# Values of surface energy, electron affinity and band gap for films with (001) faces

Each row holds one of 7 films with (001) faces. The columns give surface energy, electron affinity and band gap. The values come from calculations with r2SCAN in the unnamed code.

| crystal | crystal structure | film | surface energy (J/m²) | electron affinity (eV) | band gap (eV) |
|---|---|---|---|---|---|
| HfO2(001) | P2_1/c | 13.2 Å | 1.7 | 3.1 | 4.3 |
| Al2O3(001) | C2/m | 16.5 Å | 1.7 | 3.2 | 3.7 |
| BaO2(001) | I4/mmm | 6.9 Å | 0.3 | 1.6 | 2.9 |
| TiO2(001) | I4_1/amd | 19.4 Å | 1.3 | 4.7 | 1.8 |
| GeN2(001) | Pa-3 | 4.7 Å | 1.8 | 3.8 | 1.5 |
| PbSe(001) | rock salt | 15.6 Å | 0.2 | 3.6 | 1.0 |
| LiAgF4(001) | P2_1/c | 12.1 Å | 0.2 | 8.0 | 0.9 |

Crystals with a larger band gap mostly have a smaller electron affinity. The rule has exceptions. The tendency fails for TiO2(001) and PbSe(001). The band gap is 1.8 eV for TiO2(001) and 1.0 eV for PbSe(001). The electron affinity is 4.7 eV for TiO2(001) and 3.6 eV for PbSe(001), so that of TiO2(001) is larger. The band gap is largest for HfO2(001) (4.3 eV). It is smallest for LiAgF4(001) (0.9 eV).